# Calculated values: change in volume per atom and substitution energy of iron-doped crystals that contain silicon

The table below lists change in volume per atom and substitution energy for 11 iron-doped crystals that contain silicon, calculated with PBE in VASP 6.6.1.

```
crystal     crystal structure                                                                defect  change in volume (%)  substitution energy (eV)
Ti2MoSi6                 C222                                            Fe-doped, cell of 36 atoms                  -1.1                      1.35
NiMoSi           half-Heusler                                            Fe-doped, cell of 24 atoms                  -1.0                     -0.98
CoNi3Si8                 Pmmm                                            Fe-doped, cell of 24 atoms                  -0.9                     -0.28
Co2NiSiGe               P-6m2  Fe-doped, +1.5% biaxial strain in the (0001) plane, cell of 30 atoms                  -0.8                      0.33
Mg2SiGeO6                  R3                                            Fe-doped, cell of 40 atoms                  -0.4                      1.58
AlCo2Si2                P-3m1                                            Fe-doped, cell of 30 atoms                  -0.2                      1.16
CoSi                CsCl type                                            Fe-doped, cell of 32 atoms                   0.1                     -0.22
VCoSi            half-Heusler                                            Fe-doped, cell of 48 atoms                   0.1                      0.80
TaSiC2                 P6_3mc                                            Fe-doped, cell of 32 atoms                   0.2                      1.26
Co3Ni2Si10               Immm                                            Fe-doped, cell of 30 atoms                   0.2                      0.49
Co3NiSi8                 Pmmm                                            Fe-doped, cell of 24 atoms                   0.2                      0.53
```

Change in volume per atom and substitution energy show no clear relation in this table. Mean substitution energy: 0.02 eV for the 5 crystals that contain nickel, 0.99 eV for the remaining ones. Substitution energy ranges from -0.98 eV for Fe-doped NiMoSi to 1.58 eV for Fe-doped Mg2SiGeO6. The defects are neutral, and their energies are for atoms exchanged with the pure elements.